### Crystals of space group P4mm: formation energy, band gap and volume per atom

For 8 crystals of space group P4mm, the formation energy, band gap and volume per atom were calculated with LAK, using VASP, and are collected in the table that follows.

\begin{tabular}{lrrr}
\hline
crystal & formation energy (eV/atom) & band gap (eV) & volume per atom (Å³) \\
\hline
CoPdSiGe & 0.01 & 0.0 & 13.79 \\
K2Ca2SbAs & -0.90 & 2.0 & 36.45 \\
ZrTiPb2O6 & -2.75 & 2.3 & 14.19 \\
Nb2Mo2Si7Ge & -0.31 & 0.0 & 14.45 \\
CoPtSiGe & -0.08 & 0.0 & 13.88 \\
WMoO6 & -2.28 & 0.6 & 14.32 \\
SrZrO3 & -3.62 & 4.0 & 14.65 \\
TaV2MoGe2 & -0.27 & 0.0 & 15.39 \\
\hline
\end{tabular}

Grouping the table, we obtain a mean band gap of 0.0 eV for the 4 crystals that contain germanium and of 2.2 eV for all others. On the whole, crystals with a larger band gap have a lower formation energy. One exception is K2Ca2SbAs. Its band gap of 2.0 eV exceeds the 0.6 eV of WMoO6, while its formation energy, at −0.90 eV/atom, is higher than that of WMoO6, at −2.28 eV/atom.